The table lists the defect formation energy, maximum shift of a host atom and outward shift of the neighbours of 8 gallium vacancies in crystals that contain arsenic, which we calculate with PBEsol in GPAW.

| crystal | crystal structure | defect | defect formation energy (eV) | max. shift of a host atom (Å) | mean outward shift of neighbours (Å) |
|---|---|---|---|---|---|
| Li4GaAu2As | R3m | Ga vacancy, cell of 31 atoms | 1.539 | 0.458 | -0.142 |
| Al3GaBiAs3 | R3m | Ga vacancy, cell of 31 atoms | 2.688 | 0.351 | -0.227 |
| Ga3AlAs4 | Pmm2 | Ga vacancy (site 2 of 2), cell of 31 atoms | 3.535 | 0.264 | -0.262 |
| Ga5BAs6 | Pmm2 | Ga vacancy (site 2 of 3), cell of 23 atoms | 2.859 | 0.333 | -0.264 |
| AlGa4As5 | R3m | Ga vacancy (site 3 of 4), cell of 29 atoms | 3.315 | 0.278 | -0.268 |
| GaInAs2 | P-4m2 | Ga vacancy, cell of 31 atoms | 3.258 | 0.316 | -0.303 |
| Ga5InAs6 | P31m | Ga vacancy (site 2 of 2), cell of 35 atoms | 2.983 | 0.328 | -0.311 |
| Ga3Bi2As | Imm2 | Ga vacancy (next to 2 As and 2 Bi), cell of 29 atoms | 1.604 | 0.476 | -0.312 |

The maximum shift of a host atom ranges from 0.264 Å for the Ga vacancy in Ga3AlAs4 to 0.476 Å for the Ga vacancy in Ga3Bi2As. Where the maximum shift of a host atom is larger, the defect formation energy is usually lower. An exception is the Ga vacancy in Ga3Bi2As, whose maximum shift of a host atom of 0.476 Å is larger than that of the Ga vacancy in Li4GaAu2As (0.458 Å), while its defect formation energy, 1.604 eV, is higher than that of the Ga vacancy in Li4GaAu2As, 1.539 eV. Averaged over the 3 crystals that contain aluminium, the maximum shift of a host atom comes to 0.298 Å, against 0.382 Å for the rest.

Each defect is neutral, and its energy counts atoms exchanged with the pure elements.